**Notes on density of states near the Fermi level and defect formation energy of point defects in crystals that contain arsenic**

Below are the density of states near the Fermi level and defect formation energy for 8 point defects in crystals that contain arsenic. All values are my own calculations, done with r2SCAN in GPAW 26.7.0.

\begin{tabular}{lrrrr}
\hline
crystal & crystal structure & defect & DOS within 0.4 eV of the Fermi level (states/eV per atom) & defect formation energy (eV) \\
\hline
Ti4As3 & I-43d & Ti-on-As antisite, cell of 28 atoms & 0.8 & 5.3 \\
SrPtAs & P6\_3/mmc & Sr vacancy, cell of 23 atoms & 0.6 & 4.5 \\
Ti4AlAsC2 & P-6m2 & Al vacancy, cell of 31 atoms & 0.6 & 2.9 \\
SrPd2AsP & I4mm & P vacancy, cell of 24 atoms & 0.4 & 1.5 \\
Hf2AsP & P6\_3/mmc & As vacancy, cell of 31 atoms & 0.3 & 4.1 \\
ZrAs2 & Pnma & As vacancy (8-fold site), cell of 23 atoms & 0.2 & -0.4 \\
LaOs4As12 & Im-3 & As-on-Os antisite, cell of 34 atoms & 0.2 & 2.3 \\
GaB2As3 & P3m1 & F interstitial, cell of 37 atoms & 0.1 & -2.5 \\
\hline
\end{tabular}

The Ti-on-As antisite in Ti4As3 has the highest defect formation energy in the table, 5.3 eV, and the F interstitial in GaB2As3 has the lowest defect formation energy, −2.5 eV. Sorting by defect formation energy roughly sorts by density of states near the Fermi level too, since higher defect formation energies tend to come with higher densities of states near the Fermi level. One pair that does not fit is the As vacancy in Hf2AsP (defect formation energy 4.1 eV, density of states near the Fermi level 0.3 states/eV per atom) and the Al vacancy in Ti4AlAsC2 (defect formation energy 2.9 eV, density of states near the Fermi level 0.6 states/eV per atom). The defect formation energy of the As vacancy in Hf2AsP is higher, and still its density of states near the Fermi level is lower.